The table lists the formation energy and bulk modulus of 11 crystals that contain tellurium. All values were calculated with rev-vdW-DF2 in CP2K 2026.2.

| crystal | structure | formation energy (eV/atom) | bulk modulus (GPa) |
|---|---|---|---|
| Sc2Te2Se | R-3m | -1.4715 | 32.1 |
| WMoTe2S2 | P-6m2 | -0.5055 | 51.0 |
| Sn5Te4Se | I4/mmm | -0.3560 | 42.0 |
| Ge4TeSe2S | Pm | -0.2716 | 28.0 |
| Ge2TeS | P4/mmm | -0.1726 | 54.1 |
| WMo3Te8 | Imm2 | -0.1216 | 39.1 |
| TaWTe4 | P-6m2 | -0.1168 | 39.1 |
| WTe2 | P6_3/mmc | 0.0245 | 39.5 |
| PtWTe4 | P2/m | 0.0487 | 42.3 |
| MoSnTe4 | P3m1 | 0.0547 | 27.1 |
| SiSnTe | P4/nmm | 0.2086 | 37.9 |

The bulk modulus is highest for Ge2TeS, at 54.1 GPa. It is lowest for MoSnTe4, at 27.1 GPa. We find no clear link between the formation energy and the bulk modulus here.